Calculated distance to the site's neighbours, maximum gap near the Fermi level and maximum atomic spin moment for point defects in crystals that contain oxygen

Below you'll find distance to the site's neighbours, maximum gap near the Fermi level and maximum atomic spin moment for 8 point defects in crystals that contain oxygen. These are calculated values (PBE, run in VASP).

| crystal | crystal structure | defect | mean distance to neighbours (Å) | max. gap near the Fermi level (eV) | max. spin moment of an atom (μB) |
|---|---|---|---|---|---|
| LaScSi2O7 | C2 | 14.3% N | 1.72 | 2.7 | 0.533 |
| SiGeO4 | C222_1 | 6.25% N | 1.78 | 2.6 | 0.564 |
| HfSiO4 | F-43m | Ag-doped, cell of 24 atoms | 1.96 | 2.4 | 0.174 |
| AlInCu2O4 | C2/m | 25% Pd | 2.01 | 0.2 | 0.395 |
| BaZrO3 | Cmmm | 16.7% N, +0.8% biaxial strain in the (110) plane | 2.16 | 1.8 | 0.502 |
| MgZnSn2O6 | R3 | In-doped, cell of 40 atoms | 2.21 | 1.8 | 0.071 |
| TiO2 | P4_2/mnm | P-doped, cell of 24 atoms | 2.42 | 0.6 | 0.338 |
| La2SeO2 | P-3m1 | As-doped, cell of 30 atoms | 3.17 | 1.6 | 0.294 |

LaScSi2O7 with 14.3% N has the largest maximum gap near the Fermi level in the table (2.7 eV), and AlInCu2O4 with 25% Pd has the smallest maximum gap near the Fermi level (0.2 eV). There is a general tendency for the maximum gap near the Fermi level to be smaller where the distance to the site's neighbours is larger, with some exceptions. A case that breaks the pattern is In-doped MgZnSn2O6. Its distance to the site's neighbours is larger than that of AlInCu2O4 with 25% Pd (2.21 Å vs. 2.01 Å), and still its maximum gap near the Fermi level is larger, 1.8 eV against 0.2 eV for AlInCu2O4 with 25% Pd. For the 3 crystals that contain silicon, the mean maximum gap near the Fermi level is 2.6 eV. For all the others it is 1.2 eV.